**Survey of density of states near the Fermi level and net spin moment per atom in crystals of space group P4/mmm**

This table brings together the density of states near the Fermi level and net spin moment per atom of 10 crystals of space group P4/mmm. The numbers come from calculations with PW91 in SIESTA 5.4.2. The geometries used here come from an earlier relaxation with PBE.

```
crystal    DOS within 0.2 eV of the Fermi level (states/eV per atom)  net moment per atom (μB)
TiTaPb2O6                                                       0.31                     0.032
NbRuPb2O6                                                       0.28                     0.110
Ca2NbRuO6                                                       0.24                     0.115
Sr2NbRuO6                                                       0.24                     0.120
Ba2NbRuO6                                                       0.25                     0.136
La2TiFeO6                                                       0.30                     0.333
MnFeBi2O6                                                       0.40                     0.699
Fe2CoPd                                                         0.64                     1.963
Mn2NiAg                                                         0.61                     2.139
MnFeCo2                                                         0.51                     2.255
```

Sorting the table by density of states near the Fermi level shows that the net spin moment per atom mostly increases along with it, in the sense that a higher density of states near the Fermi level tends to go with a larger net spin moment per atom. Compare TiTaPb2O6 with Sr2NbRuO6: the density of states near the Fermi level is higher for TiTaPb2O6 (0.31 states/eV per atom against 0.24 states/eV per atom), while the net spin moment per atom is smaller (0.032 μB against 0.120 μB). The 7 crystals that contain oxygen have a mean density of states near the Fermi level of 0.29 states/eV per atom, compared with 0.59 states/eV per atom for the rest.